This report covers 18 crystals that contain chlorine. Their formation energy and minimum direct gap were obtained from MS2 calculations carried out in GPAW and are given in the following table.

```
crystal	structure	formation energy (eV/atom)	minimum direct gap (eV)
Li3Cl2F	I4/mmm	-2.1712	6.944
LuBe2N2Cl	P-6m2	-1.0858	1.821
Na3Cl2F	I4/mmm	-2.1075	5.594
Ag3BrCl2	P-6m2	-0.3238	0.995
Li3BrCl2	P-6m2	-1.8039	5.454
KClO3	R3m	-0.6560	5.597
Na3LiCl4	P-43m	-1.8775	5.666
CuAgCl2	P-4m2	-0.3109	0.393
RbClO3	R3m	-0.6667	5.694
CuAgCl2	R3m	-0.3023	0.401
Ag3Cl2F	I4/mmm	-0.4981	2.098
CsClO3	R3m	-0.6843	5.782
K3BrCl2	P-6m2	-2.0041	5.048
YBe2N2Cl	P-6m2	-1.0391	1.921
Be2InN2Cl	P-6m2	-0.3927	1.118
Be2GaN2Cl	P-6m2	-0.4927	1.442
Na3BrCl2	P-6m2	-1.8320	4.672
LaBe2N2Cl	P-6m2	-0.8485	1.654
```

Among all entries, the minimum direct gap is largest for Li3Cl2F, with 6.944 eV, and smallest for CuAgCl2 (P-4m2), with 0.393 eV. A higher formation energy is, for the most part, accompanied by a smaller minimum direct gap.

The comparison of RbClO3 with Na3BrCl2 runs against this tendency. Although the formation energy of RbClO3 is higher, at −0.6667 eV/atom compared with −1.8320 eV/atom, its minimum direct gap of 5.694 eV is larger than the 4.672 eV of Na3BrCl2. Along Li3BrCl2 5.454 eV, Na3BrCl2 4.672 eV, K3BrCl2 5.048 eV, where a single element descends its group, the minimum direct gap rises at some steps and falls at others. Averaged over the 4 crystals that contain silver, the minimum direct gap is 0.972 eV. For the remaining crystals the mean is 4.172 eV.